**Crystals of space group P3m1: Debye temperature, volume per atom and elastic constant C11**

For 13 crystals of space group P3m1, the table reports the Debye temperature, volume per atom and elastic constant C11. These are calculated values: UPET was used with PET-OMat-S throughout.

| crystal | elastic Debye temperature (K) | volume per atom (Å³) | C11 (GPa) |
|---|---|---|---|
| AlCuRh | 384.5 | 13.726 | 236.81 |
| CoNi3SiGe | 390.2 | 11.300 | 313.54 |
| TiNb2MoN4 | 769.0 | 10.519 | 519.46 |
| Cd4Hg2Se5S | 172.3 | 29.577 | 66.03 |
| Fe2Co7Pd | 357.8 | 11.547 | 243.98 |
| CoNiPCl | 248.8 | 15.611 | 67.85 |
| TaV2SiC2 | 597.5 | 11.433 | 368.01 |
| MgZn3Se4 | 260.3 | 24.445 | 85.96 |
| Cd3Hg3TeS5 | 175.6 | 28.114 | 66.67 |
| Si12SnC3 | 556.6 | 17.052 | 149.26 |
| Ni5Pd3Si2Ge2 | 284.2 | 13.060 | 246.60 |
| Cd2TeSe | 165.8 | 33.062 | 58.31 |
| TiNbRuN3 | 512.4 | 10.243 | 455.29 |

The volume per atom and the elastic constant C11 tend to run in opposite directions here: a larger volume per atom usually comes with a lower elastic constant C11. Not every pair follows the trend. TiNb2MoN4, whose volume per atom is larger than that of TiNbRuN3 (10.519 Å³ versus 10.243 Å³), has an elastic constant C11 of 519.46 GPa, which is higher than the 455.29 GPa found for TiNbRuN3. TiNb2MoN4 has the highest elastic constant C11 in this set, 519.46 GPa, while Cd2TeSe has the lowest, 58.31 GPa. Among the crystals, 3 contain cadmium. Their mean elastic constant C11 is 63.67 GPa, compared with 268.68 GPa for the others.